Below, the mean nearest-neighbour distance, effective electron mass and density of 9 crystals of space group P3m1 are shown. These values were obtained from r2SCAN+D3(BJ) calculations in GPAW.

```
crystal,mean nearest-neighbour distance (Å),electron mass (mₑ),density (g/cm³)
AlGaIn2Te4,2.689,0.3,5.2
In4TeSe2S,2.661,0.1,5.4
Ga2In2TeSe3,2.580,0.1,5.4
AlGaTe2,2.572,0.4,4.8
Al3Sb2As,2.554,0.1,4.1
Al2TeSe,2.546,0.7,3.9
Ga2TeSe,2.496,0.1,5.2
TiSnS4,2.493,0.9,3.9
Ga8Se5S3,2.409,0.2,4.6
```

The density and the effective electron mass tend to move in opposite directions. A higher density is mostly found with a smaller effective electron mass. One exception is AlGaIn2Te4 compared with Al3Sb2As: AlGaIn2Te4 has the higher density of the two (5.2 g/cm³ against 4.1 g/cm³), yet its effective electron mass is larger (0.3 mₑ against 0.1 mₑ). Of these crystals, 3 contain indium. Their mean density is 5.3 g/cm³. For the others, it is 4.4 g/cm³.